The table below gives calculated in-plane Young's modulus and mean nearest-neighbour distance for 18 single layers, obtained with PBE+D3(BJ) as implemented in CP2K.

```
crystal  in-plane Young's modulus (N/m)  mean nearest-neighbour distance (Å)
BiI3                                 13                                 3.12
SbI3                                 15                                 3.07
InTe                                 44                                 2.83
InSe                                 50                                 2.67
SnPbAs2                              54                                 2.68
InS                                  55                                 2.54
BiSbTe3                              57                                 3.07
Bi2Te3                               58                                 3.11
SiPbAs2                              61                                 2.46
Bi2Se3                               65                                 2.91
BiSbSe3                              67                                 2.87
Bi2S3                                71                                 2.79
Si                                   73                                 2.24
SnC                                 100                                 2.08
Ge3SnC4                             128                                 1.90
BP                                  139                                 1.85
BN                                  277                                 1.45
C                                   348                                 1.42
```

Across the set, in-plane Young's modulus ranges from 13 N/m for BiI3 to 348 N/m for C. Crystals with a larger mean nearest-neighbour distance generally have a lower in-plane Young's modulus, although the pattern is not without exceptions. Bi2Te3 and InTe go against this tendency. The mean nearest-neighbour distance of Bi2Te3 is larger (3.11 Å compared with 2.83 Å), but its in-plane Young's modulus, at 58 N/m, is higher than the 44 N/m of InTe. Of the crystals in the table, 3 contain carbon. Their mean in-plane Young's modulus is 192 N/m, whereas the others average 73 N/m.